## Lithium interstitials: maximum gap near the Fermi level and defect formation energy

The following table contains calculated maximum gap near the Fermi level and defect formation energy for 6 lithium interstitials. The calculations used LDA as implemented in VASP.

```
crystal    crystal structure                                                                       defect  max. gap near the Fermi level (eV)  defect formation energy (eV)
Al2AsP                 P-4m2                                            Li interstitial, cell of 65 atoms                                 1.1                         -0.08
Li2TaNbO6                 R3                                            Li interstitial, cell of 41 atoms                                 3.2                         -0.88
MgO                rock salt                                            Li interstitial, cell of 55 atoms                                 5.1                          5.27
MgZnO2                  P3m1  Li interstitial, +1.5% biaxial strain in the (0001) plane, cell of 37 atoms                                 1.8                          0.38
Si3N4                 P6_3/m                                            Li interstitial, cell of 29 atoms                                 4.3                          1.92
Ba2I2O                  Ibam                                            Li interstitial, cell of 31 atoms                                 2.6                          1.00
```

The maximum gap near the Fermi level and the defect formation energy tend to increase together across the table. The Li interstitial in Li2TaNbO6 and the Li interstitial in MgZnO2 are one exception. The Li interstitial in Li2TaNbO6 has the larger maximum gap near the Fermi level of the two, 3.2 eV compared with 1.8 eV, while its defect formation energy, -0.88 eV, is lower than that of the Li interstitial in MgZnO2, 0.38 eV.

Only neutral defects are treated, and the energies assume that atoms are exchanged with the pure elements.